Calculated values of refractive index at 589 nm, median optical transition energy and extinction coefficient at 589 nm for a set of crystals that contain magnesium

Here you will find 8 crystals that contain magnesium together with their refractive index at 589 nm, median optical transition energy and extinction coefficient at 589 nm. Every value comes from an r2SCAN (shifted to the evGW0@r2SCAN gap) calculation run in VASP.

| crystal | refractive index at 589 nm | median optical transition energy (eV) | extinction coefficient at 589 nm |
|---|---|---|---|
| MgAs4 (P2_1/c) | 3.9 | 4.36 | 0.457 |
| MgAs3P (Pc) | 3.8 | 4.60 | 0.355 |
| MgAs2P2 (P2_1/c) | 3.6 | 4.90 | 0.236 |
| Mg2AsP7 (P1) | 3.4 | 5.36 | 0.112 |
| MgP4 (P2_1/c) | 3.3 | 5.54 | 0.070 |
| Mg4GaInAg2S8 (Amm2) | 2.2 | 8.05 | 0.000 |
| Mg2InAgS4 (I-42m) | 2.2 | 7.86 | 0.000 |
| Mg2GaAgS4 (I-42m) | 2.2 | 8.22 | 0.000 |

There is a general trend in the table for the extinction coefficient at 589 nm to be lower where the median optical transition energy is higher.